**Volume per atom, formation energy, band gap and shear modulus across crystals of four elements**

Using the unnamed code with r2SCAN+D3(BJ), we obtained the volume per atom, formation energy, band gap and shear modulus of 12 crystals of four elements, listed in the table below.

| crystal | volume per atom (Å³) | formation energy (eV/atom) | band gap (eV) | shear modulus (GPa) |
|---|---|---|---|---|
| Sr3LiTaO6 (R-3c) | 13.94 | −3.133 | 4.357 | 54.59 |
| TiCd2SiO6 (Fm-3m) | 10.05 | −2.306 | 1.187 | 113.80 |
| SrZnSO (Cmcm) | 17.28 | −2.096 | 2.942 | 44.58 |
| ScGaAu2O4 (P-3m1) | 12.75 | −1.874 | 0.627 | 50.05 |
| YSc2InN4 (I4/mmm) | 12.46 | −1.566 | 1.013 | 130.02 |
| Sc2AlInN4 (Cm) | 10.82 | −1.404 | 1.708 | 144.30 |
| Hg3Sb2S2Cl8 (C2/m) | 26.59 | −0.851 | 3.096 | 10.98 |
| Ga4Te2SeS (Cm) | 26.79 | −0.560 | 1.038 | 16.52 |
| Al2Ga3InN6 (C2/m) | 9.50 | −0.543 | 1.978 | 151.34 |
| Al3Ga2InAs6 (P31m) | 23.34 | −0.499 | 1.347 | 41.96 |
| TiNbAsC (P4/mmm) | 14.03 | −0.345 | 0.000 | 114.58 |
| GaInGe2Te6 (P312) | 30.96 | −0.209 | 0.500 | 14.90 |

As the shear modulus grows, the volume per atom tends to fall, though not in every case. Compare YSc2InN4 and TiCd2SiO6: the shear modulus is 130.02 GPa for YSc2InN4 and 113.80 GPa for TiCd2SiO6, while the volume per atom is 12.46 Å³ and 10.05 Å³. Against the tendency, the volume per atom of YSc2InN4 is larger. The 3 crystals that contain nitrogen have a mean volume per atom of 10.93 Å³, the others one of 19.53 Å³. The volume per atom is largest for GaInGe2Te6 at 30.96 Å³ and smallest for Al2Ga3InN6 at 9.50 Å³.